**The outward shift of the neighbours and maximum shift of a host atom of point defects in crystals that contain germanium**

Here we have 8 point defects in crystals that contain germanium. For each one the table gives the outward shift of the neighbours and maximum shift of a host atom. These are calculated values, from Tersoff runs in LAMMPS 22 Jul 2025.

```
crystal,crystal structure,defect,mean outward shift of neighbours (Å),max. shift of a host atom (Å)
Si11Ge,Pmm2,"Si vacancy (site 3 of 7), cell of 23 atoms",0.2,0.27
Si3Ge5,Cm,"Ge vacancy (site 4 of 5), cell of 31 atoms",0.1,0.21
SiGe3,C2/m,"Si-on-Ge antisite (site 1 of 3), cell of 32 atoms",0.0,0.03
Si5Ge,C2/m,"Ge vacancy, cell of 23 atoms",0.1,0.81
Si5Ge7,P3m1,"Ge vacancy (site 4 of 7), cell of 47 atoms",0.1,0.25
SiGe7,Pmm2,"Ge vacancy (site 4 of 5), +3% biaxial strain in the (100) plane, cell of 31 atoms",0.2,0.26
SiGe4,C2/m,"Si-on-Ge antisite (site 2 of 4), cell of 30 atoms",0.0,0.03
SiGe,Imm2,"Si-on-Ge antisite (site 4 of 5), cell of 50 atoms",0.0,0.04
```

The outward shift of the neighbours and the maximum shift of a host atom tend to rise together in this table. A crystal with a larger outward shift of the neighbours will most often have a larger maximum shift of a host atom. A few may break the pattern. Here is a case that breaks the rule. The Ge vacancy in SiGe7 has an outward shift of the neighbours of 0.2 Å, the Ge vacancy in Si5Ge one of 0.1 Å. So the outward shift of the neighbours is larger for the Ge vacancy in SiGe7. Its maximum shift of a host atom is 0.26 Å, though, and that is smaller than 0.81 Å for the Ge vacancy in Si5Ge.